# Maximum shift of a host atom, defect formation energy and outward shift of the neighbours of zirconium vacancies

For 9 zirconium vacancies, the maximum shift of a host atom, defect formation energy and outward shift of the neighbours were calculated with SevenNet-0 using SevenNet, and the results are collected below.

\begin{tabular}{lrrrrr}
\hline
crystal & crystal structure & defect & max. shift of a host atom (Å) & defect formation energy (eV) & mean outward shift of neighbours (Å) \\
\hline
Zr4Co7Ge6 & Im-3m & Zr vacancy, cell of 33 atoms & 0.11 & 3.21 & -0.06 \\
Zr3Hf2CN4 & R3m & Zr vacancy (site 1 of 3), cell of 29 atoms & 0.12 & 4.72 & 0.10 \\
ZrHf2CN2 & I4/mmm & Zr vacancy, cell of 29 atoms & 0.13 & 4.49 & 0.06 \\
ZrN & NiAs type & Zr vacancy, cell of 35 atoms & 0.14 & 3.77 & 0.12 \\
ZrGa3 & I4/mmm & Zr vacancy, cell of 31 atoms & 0.14 & 2.27 & -0.08 \\
Sr2ZrHfO6 & Pmna & Zr vacancy, cell of 39 atoms & 0.32 & 15.74 & 0.04 \\
Zr3TiO8 & I-42m & Zr vacancy (8-fold site), cell of 23 atoms & 0.50 & 15.60 & 0.23 \\
ZrO2 & Pnma & Zr vacancy, cell of 23 atoms & 0.77 & 7.12 & 0.23 \\
ZrTi3O8 & Cm & Zr vacancy, cell of 47 atoms & 1.23 & 12.58 & 0.20 \\
\hline
\end{tabular}

A larger maximum shift of a host atom tends to come with a larger outward shift of the neighbours in this table. The Zr vacancy in ZrGa3 and the Zr vacancy in Zr3Hf2CN4 go against this: the Zr vacancy in ZrGa3 has a maximum shift of a host atom of 0.14 Å and the Zr vacancy in Zr3Hf2CN4 one of 0.12 Å, but the outward shift of the neighbours is -0.08 Å for the Zr vacancy in ZrGa3 and 0.10 Å for the Zr vacancy in Zr3Hf2CN4, so that of the Zr vacancy in ZrGa3 is smaller. For the 4 crystals that contain oxygen, the mean outward shift of the neighbours is 0.18 Å, while the other crystals average 0.03 Å. All defects here are neutral. Their energies refer to atoms exchanged with the pure elements.